## Sheets that contain yttrium: ionisation energy and band gap

The table covers 6 sheets that contain yttrium. Its columns give the ionisation energy and band gap, computed with HSE06@PBE in GPAW. Structural relaxation was done first, with PBE, not with the method used for the values here.

| crystal | ionisation energy (eV) | band gap (eV) |
|---|---|---|
| YCl3 | 9.4 | 6.74 |
| Y2S3 | 7.8 | 3.60 |
| Y2Se3 | 7.2 | 3.01 |
| YBiI6 | 7.1 | 3.86 |
| Y2Te3 | 6.2 | 1.95 |
| YGeSbSe4 | 6.1 | 1.68 |

The highest ionisation energy belongs to YCl3, with 9.4 eV. The lowest ionisation energy belongs to YGeSbSe4, with 6.1 eV. Compare the ionisation energy with the band gap. In most cases the crystal whose ionisation energy is higher also has the larger band gap. Y2S3 is an exception. Its ionisation energy is higher than that of YBiI6 (7.8 eV against 7.1 eV). Yet its band gap is smaller: 3.60 eV against 3.86 eV.